**Calculated Fermi velocity, volume per atom and density of crystals that contain platinum**

For 16 crystals that contain platinum, the Fermi velocity, volume per atom and density were calculated with PBEsol, using the unnamed plane-wave code. The results are given in the table below.

| crystal | structure | mean Fermi velocity (×10⁵ m/s) | volume per atom (Å³) | density (g/cm³) |
|---|---|---|---|---|
| Pt2Rh | I4/mmm | 3.7 | 14.52 | 18.8 |
| Pt3Sn | Cu3Au type | 3.2 | 16.07 | 18.2 |
| PtRu | CsCl type | 4.0 | 14.52 | 16.9 |
| PtRu2W | Heusler | 3.9 | 14.51 | 16.6 |
| ZnAgPt2 | Pmmm | 8.0 | 14.91 | 15.7 |
| FePt | C2/m | 3.5 | 13.44 | 15.5 |
| CdPt | P4/mmm | 10.2 | 16.63 | 15.4 |
| PtRu3 | Imm2 | 3.9 | 13.73 | 15.1 |
| TiCuPtW | P4mm | 2.2 | 14.55 | 14.0 |
| PtWSi | half-Heusler | 2.9 | 16.93 | 13.3 |
| Al2PtIr | P4/mmm | 8.9 | 13.89 | 13.2 |
| TiPt | CsCl type | 4.1 | 15.47 | 13.0 |
| NbCuPtRu | P4mm | 3.5 | 14.42 | 13.0 |
| Cu3Pt | Fm-3m | 7.5 | 12.40 | 12.9 |
| PtTe | WC type | 5.2 | 22.03 | 12.2 |
| MnAlFePt | F-43m | 1.5 | 12.69 | 10.9 |

The Fermi velocity is highest for CdPt, at 10.2 ×10⁵ m/s, and lowest for MnAlFePt, at 1.5 ×10⁵ m/s. No clear connection between the volume per atom and the Fermi velocity can be seen among these crystals. For PtRu3 and Al2PtIr, the volume per atom is nearly equal (13.73 Å³ and 13.89 Å³), while the Fermi velocity differs markedly (3.9 ×10⁵ m/s and 8.9 ×10⁵ m/s).

Not all of the crystals considered here are necessarily accessible, since calculations of this kind do not decide that, and some exist only on paper.